### Crystals that contain oxygen compared by band gap and effective hole mass

Calculations with RPBE, run in VASP 6.6.1, provide the band gap and effective hole mass of the 6 crystals that contain oxygen in the table below. We use crystal structures that r2SCAN relaxed beforehand.

```json
[
  {"crystal": "BaZr2PbO6 (I-42m)", "band gap (eV)": 3.419, "hole mass (mₑ)": 1.2},
  {"crystal": "RbCa4AsO3 (P-6m2)", "band gap (eV)": 1.541, "hole mass (mₑ)": 2.2},
  {"crystal": "YNbO4 (Cmmm)", "band gap (eV)": 2.356, "hole mass (mₑ)": 2.4},
  {"crystal": "Y2TaNbO8 (C2)", "band gap (eV)": 3.731, "hole mass (mₑ)": 1.8},
  {"crystal": "NaCa4AsO3 (P-6m2)", "band gap (eV)": 1.032, "hole mass (mₑ)": 2.5},
  {"crystal": "Mg2GeSnO6 (R3)", "band gap (eV)": 2.779, "hole mass (mₑ)": 2.3}
]
```

The smallest band gap belongs to NaCa4AsO3 (1.032 eV), the largest band gap to Y2TaNbO8 (3.731 eV). Crystals with a larger effective hole mass mostly have a smaller band gap. Compare YNbO4 with RbCa4AsO3: the effective hole mass is 2.4 mₑ for YNbO4 and 2.2 mₑ for RbCa4AsO3, while the band gap is 2.356 eV and 1.541 eV. So the crystal with the larger effective hole mass here has the larger band gap.